The table lists the formation energy, band gap and volume per atom of 15 crystals that contain bismuth, calculated with rev-vdW-DF2 in VASP. Mean atomic masses are taken from the chemical formulas, not from the calculations.

```
crystal             mean atomic mass (u)  formation energy (eV/atom)  band gap (eV)  volume per atom (Å³)
AlBiO3 (P4mm)                         57                     -2.3123           1.92                  11.9
MnBiO3 (R3c)                          62                     -1.6061           0.00                  12.2
Bi2TeO2 (R3m)                        116                     -0.7530           0.20                  21.6
GaInBiN (P3m1)                       102                      0.1212           0.00                  23.2
Ge2BiSb3S8 (R3m)                      70                     -0.3474           0.21                  23.5
PdBi2 (I4/mmm)                       175                     -0.2025           0.00                  24.8
BiSbS3 (Cm)                           85                     -0.3776           0.61                  25.1
In5BiSe9 (Cm)                        100                     -0.4707           0.58                  26.4
Bi2SeSCl2 (Pmc2_1)                   100                     -0.7612           1.73                  27.2
Bi3Sb3Se4S2 (P3m1)                   114                     -0.2530           0.00                  28.0
YbGeBiCl (R3m)                       123                     -1.0306           0.58                  28.7
Bi2Sb2Se3 (R-3m)                     128                     -0.2768           0.00                  29.6
Bi4Se3 (R-3m)                        153                     -0.2759           0.00                  30.7
GeBi2Sb2I2 (R-3m)                    141                     -0.2315           0.30                  33.5
PbBi2Sb2Te7 (P3m1)                   147                     -0.2113           0.20                  33.8
```

Ranked by mean atomic mass, the crystals largely follow the same ranking in volume per atom, but the match is not exact. One exception is PdBi2 compared with YbGeBiCl. Its mean atomic mass of 175 u exceeds the 123 u of YbGeBiCl, while its volume per atom of 24.8 Å³ is smaller than the 28.7 Å³ of YbGeBiCl. The largest and smallest values of volume per atom are found for PbBi2Sb2Te7 (33.8 Å³) and AlBiO3 (11.9 Å³) respectively.

Calculations of this kind do not show whether all of these crystals can be made. Some of them exist only on paper.